**Crystals of space group R3 that contain oxygen: formation energy, band gap and lattice parameter a**

Calculations with LDA in GPAW 26.7.0 gave formation energy, band gap and lattice parameter a for 15 crystals of space group R3 that contain oxygen, as tabulated below. Mean atomic mass is taken from the formula and is not an output of the calculations.

\begin{tabular}{lrrrr}
\hline
crystal & formation energy (eV/atom) & band gap (eV) & mean atomic mass (u) & a (Å) \\
\hline
Cu2GeSnO6 & -1.38 & 0.0 & 41 & 5.0981 \\
MgZn4CdO6 & -1.81 & 0.9 & 41 & 5.6229 \\
Zn4CdSnO6 & -1.53 & 1.6 & 49 & 5.6177 \\
MgZnSn2O6 & -2.15 & 2.2 & 42 & 5.2251 \\
TiCd2SnO6 & -2.13 & 2.3 & 49 & 5.3162 \\
Zn2SiSnO6 & -2.14 & 2.4 & 37 & 5.0130 \\
ZnCdSiGeO6 & -2.11 & 2.7 & 37 & 4.9203 \\
Y2GaInO6 & -2.91 & 3.0 & 46 & 5.4425 \\
MgZnGe2O6 & -2.21 & 3.2 & 33 & 4.9262 \\
Mg2TiGeO6 & -2.88 & 3.3 & 27 & 4.9748 \\
Mg2HfTiO6 & -3.40 & 3.9 & 37 & 5.1326 \\
Mg2HfGeO6 & -2.97 & 4.2 & 40 & 5.0988 \\
MgHf2ZnO6 & -3.19 & 4.5 & 54 & 5.2585 \\
MgZnSi2O6 & -2.81 & 4.8 & 24 & 4.7208 \\
Al3GaO6 & -3.09 & 4.9 & 25 & 4.8121 \\
\hline
\end{tabular}

The largest lattice parameter a in the table belongs to MgZn4CdO6 at 5.6229 Å, the smallest to MgZnSi2O6 at 4.7208 Å. Crystals with a higher mean atomic mass mostly have a larger lattice parameter a as well. Compare MgHf2ZnO6 and MgZn4CdO6: MgHf2ZnO6 has the higher mean atomic mass (54 u, 41 u), yet its lattice parameter a of 5.2585 Å is smaller than that of MgZn4CdO6, 5.6229 Å. The same deviation appears for Cu2GeSnO6 and Mg2HfTiO6. With 41 u against 37 u, the mean atomic mass of Cu2GeSnO6 is higher. Its lattice parameter a, 5.0981 Å, is nevertheless smaller than that of Mg2HfTiO6, 5.1326 Å. Averaged over the 3 crystals that contain silicon, lattice parameter a is 4.8847 Å. Over the other crystals it is 5.2105 Å. In the series MgZnSi2O6 4.7208 Å, MgZnGe2O6 4.9262 Å, MgZnSn2O6 5.2251 Å, only one element changes, and lattice parameter a increases at every step. Calculations with LDA usually give band gaps below the measured ones.